# Results for point defects in crystals that contain tungsten: defect formation energy and density of states near the Fermi level

We calculated the defect formation energy and density of states near the Fermi level of 11 point defects in crystals that contain tungsten with PBEsol in the unnamed plane-wave code. The table reports the results.

```
crystal    crystal structure                                                     defect  defect formation energy (eV)  DOS within 0.4 eV of the Fermi level (states/eV per atom)
W6Mo                    C2/m         W vacancy (next to 2 Mo and 6 W), cell of 27 atoms                         3.481                                                       0.50
W2Si3Ge                 Cmmm                           H interstitial, cell of 25 atoms                         1.229                                                       0.17
WP2                     C2/m                           W interstitial, cell of 37 atoms                         5.485                                                       0.37
AlW2N               P6_3/mmc                         W-on-Al antisite, cell of 32 atoms                         1.227                                                       0.61
Ti3W3Sb2                 R32                               Sb vacancy, cell of 31 atoms                         4.601                                                       0.77
Ti4Al2WC3                R3m       Al vacancy (next to 6 Al and 6 Ti), cell of 39 atoms                         3.157                                                       0.45
Nb2WCN2                 Amm2         Nb vacancy (next to 2 C and 4 N), cell of 29 atoms                         4.299                                                       0.23
W5Si6Ge4                  Cm                 Ge vacancy (site 2 of 4), cell of 29 atoms                         1.931                                                       0.32
Nb2W2AsP3               Fmm2                         W-on-Nb antisite, cell of 24 atoms                         1.382                                                       0.41
TaW5Mo2                   Pm   W vacancy (next to 2 Mo, 2 Ta and 4 W), cell of 31 atoms                         4.041                                                       0.54
V3Al2WC2                P3m1  W-on-Al antisite (next to 6 Al and 6 V), cell of 32 atoms                         1.567                                                       0.57
```

Sorting the crystals by density of states near the Fermi level leaves their defect formation energies without a recognizable pattern. At 5.485 eV, the defect formation energy of the W interstitial in WP2 is the highest in the table. At the other end stands the W-on-Al antisite in AlW2N, with 1.227 eV.

The defect energies are for neutral defects. They assume that atoms are exchanged with the pure elements.